For this exercise we take 9 point defects in crystals that contain chlorine and tabulate their maximum atomic spin moment and gap between filled and empty levels, values that were calculated with r2SCAN using VASP. We start from structures that had already been relaxed with PBEsol.

```
crystal	crystal structure	defect	max. spin moment of an atom (μB)	gap between filled and empty levels (eV)
KNa4Cl5	Immm	H interstitial, cell of 31 atoms	0.35	3.051
Li6MgCl8	Fm-3m	Co-doped, cell of 30 atoms	1.88	2.772
Ba2BrClF2	P4mm	Se-doped, cell of 24 atoms	0.50	0.800
Li4NCl	C2/m	Pb-doped, −1.5% biaxial strain in the (10-10) plane, cell of 24 atoms	0.33	0.660
Cs2PdCl4	P4/mmm	In-doped, cell of 28 atoms	0.33	0.460
CoCl2	–	14.3% Li, sheet	2.68	0.137
K2PdCl4	P4/mmm	Pd vacancy, +0.75% biaxial strain in the (001) plane, cell of 27 atoms	0.23	0.000
Mg2PCl	P-6m2	S-doped, cell of 32 atoms	0.06	0.000
BaClF	P4/nmm	Ba vacancy, cell of 23 atoms	0.27	0.000
```

There is a general tendency for the gap between filled and empty levels to be larger in crystals whose maximum atomic spin moment is larger, even if not every pair follows it. CoCl2 with 14.3% Li and the H interstitial in KNa4Cl5 go against this tendency. CoCl2 with 14.3% Li has the larger maximum atomic spin moment (2.68 μB against 0.35 μB), yet its gap between filled and empty levels is smaller: 0.137 eV against 3.051 eV.